The table below lists the change in volume per atom, distance to the site's neighbours and gap between filled and empty levels of 10 point defects in crystals that contain oxygen, which I calculated with PBEsol in the unnamed plane-wave code.

| crystal | crystal structure | defect | change in volume (%) | mean distance to neighbours (Å) | gap between filled and empty levels (eV) |
|---|---|---|---|---|---|
| Rb3As5O9 | P31m | Sn-doped, cell of 34 atoms | 3.904 | 2.087 | 0.000 |
| KNbO3 | Amm2 | Zr-doped, cell of 40 atoms | 1.343 | 2.087 | 0.000 |
| SnO2 | rutile | 12.5% Se | 13.469 | 2.504 | 0.000 |
| AlAgO2 | Pna2_1 | Ga-doped, cell of 32 atoms | 0.903 | 1.842 | 0.686 |
| Ba2TaAlO6 | Fm-3m | Cd-doped, cell of 40 atoms | 3.829 | 2.109 | 0.000 |
| InBiO3 | R3c | Ga-doped, cell of 40 atoms | -1.766 | 2.052 | 2.978 |
| In2O3 | R-3c | 6.25% Cu | -1.534 | 2.064 | 0.722 |
| Cd2H2BrClO2 | P3m1 | 25% S | -0.695 | 2.730 | 0.000 |
| ZrSiO4 | I4_1/amd | Sb-doped, cell of 48 atoms | 0.666 | 2.243 | 0.185 |
| CaV2O6 | C2/m | Sn-doped, cell of 27 atoms | 0.493 | 2.009 | 0.075 |

If I compare two crystals from the table, the one with the larger gap between filled and empty levels more often than not has the smaller change in volume per atom. Compare Ga-doped AlAgO2 and Cd2H2BrClO2 with 25% S. The gap between filled and empty levels is 0.686 eV for Ga-doped AlAgO2 and 0.000 eV for Cd2H2BrClO2 with 25% S, the change in volume per atom 0.903 % and -0.695 %. Here the crystal with the larger gap between filled and empty levels has the larger change in volume per atom, contrary to the trend.